For 11 crystals of space group P4_122 that contain fluorine I give here the maximum atomic spin moments. The values come from my own calculations with r2SCAN, run in VASP 6.6.1. Before these calculations I relaxed the crystal structures with a different method, PBE+U. I did not calculate the mean atomic mass: it follows from the formula alone. I cannot tell from these calculations whether every one of these crystals can be made. Some are known only on paper.

```
crystal   max. spin moment of an atom (μB)  mean atomic mass (u)
LiNiAgF4                              1.75                  35.6
NaLiNiF4                              1.76                  23.5
CoCu2F4                               2.75                  37.4
NaLiCoF4                              2.76                  23.6
Tl2FeF4                               3.69                  77.2
FeCu2F4                               3.69                  37.0
Li2FeF4                               3.71                  20.8
LiFeCuF4                              3.71                  28.9
FeAg2F4                               3.80                  49.7
NaLiMnF4                              4.61                  23.0
MnTl2F4                               4.61                  77.1
```

Knowing the mean atomic mass of a crystal in this table tells little about its maximum atomic spin moment.